The table lists the net spin moments per atom of 10 crystals that contain cobalt, calculated with r2SCAN in GPAW. Unlike the other columns, the mean atomic mass is fixed by the formula alone.

```
crystal            mean atomic mass (u)  net moment per atom (μB)
CoMo (CsCl type)                     77                     1.213
FeCoB (Fmmm)                         42                     1.218
Ga2CoIr (P4/mmm)                     98                     0.166
Co6WMo (P-6m2)                       79                     0.454
CoWPb2O6 (Fm-3m)                     75                     0.300
V2MnGaCo4 (I4mm)                     58                     0.999
Co2RuSi (Heusler)                    62                     1.218
Mn2Fe4CoNi (P4mm)                    56                     2.560
Co3NiGe2 (Pm)                        63                     0.438
YCo3 (R-3m)                          66                     1.000
```

Of the crystals listed, Mn2Fe4CoNi has the largest net spin moment per atom, at 2.560 μB, and Ga2CoIr the smallest net spin moment per atom, at 0.166 μB. Crystals with a higher mean atomic mass tend to have a smaller net spin moment per atom. A counterexample is CoMo, whose mean atomic mass of 77 u is higher than the 63 u of Co3NiGe2, while its net spin moment per atom, 1.213 μB, is larger than the 0.438 μB found for Co3NiGe2. Calculations of this kind do not show whether all of these crystals can be made, and some exist only on paper.